**Maximum shift of a host atom, defect formation energy and outward shift of the neighbours in point defects in crystals that contain scandium**

Using SevenNet-0 as implemented in SevenNet 0.13.0, the maximum shift of a host atom, defect formation energy and outward shift of the neighbours were computed for 10 point defects in crystals that contain scandium. The table summarizes these values.

```
crystal    crystal structure                                                                      defect  max. shift of a host atom (Å)  defect formation energy (eV)  mean outward shift of neighbours (Å)
ScAs               rock salt                                                As vacancy, cell of 31 atoms                           0.13                          -0.1                                 0.129
Sc2InBiN4             P4/mmm                         N vacancy (next to 2 In and 4 Sc), cell of 31 atoms                           0.74                           2.0                                -0.071
YSc2In3N6                 Cm                    N vacancy (next to 3 In, 2 Sc and 1 Y), cell of 23 atoms                           0.19                           2.2                                 0.008
YSc2Ga2N5               R-3m                         N vacancy (next to 3 Ga and 3 Sc), cell of 29 atoms                           0.18                           2.5                                 0.150
Sc5In2N7                C2/m                         N vacancy (next to 1 In and 5 Sc), cell of 41 atoms                           0.35                           3.4                                 0.048
ScRu                    R-3m  Ru-on-Sc antisite, +2% biaxial strain in the (111) plane, cell of 32 atoms                           0.06                           3.5                                -0.056
Sc5InN6                P-3m1                           In-on-Sc antisite (site 3 of 3), cell of 36 atoms                           0.05                           4.2                                 0.050
ScAl3C3             P6_3/mmc                                  Al vacancy (3-fold site), cell of 41 atoms                           0.11                           5.0                                 0.072
Y3Sc2GaN6               P3m1                                   Y vacancy (site 3 of 3), cell of 35 atoms                           0.17                           6.5                                 0.167
LaScO3                  Pnma                                                Sc vacancy, cell of 39 atoms                           0.27                          12.9                                 0.128
```

The maximum shift of a host atom ranges from 0.05 Å for the In-on-Sc antisite in Sc5InN6 to 0.74 Å for the N vacancy in Sc2InBiN4. No clear connection between the maximum shift of a host atom and the defect formation energy can be seen among these crystals. Of the crystals listed, 4 contain indium. Their mean maximum shift of a host atom is 0.33 Å, while the mean for all others is 0.15 Å.

These are neutral defects, and their energies assume that atoms are exchanged with the pure elements.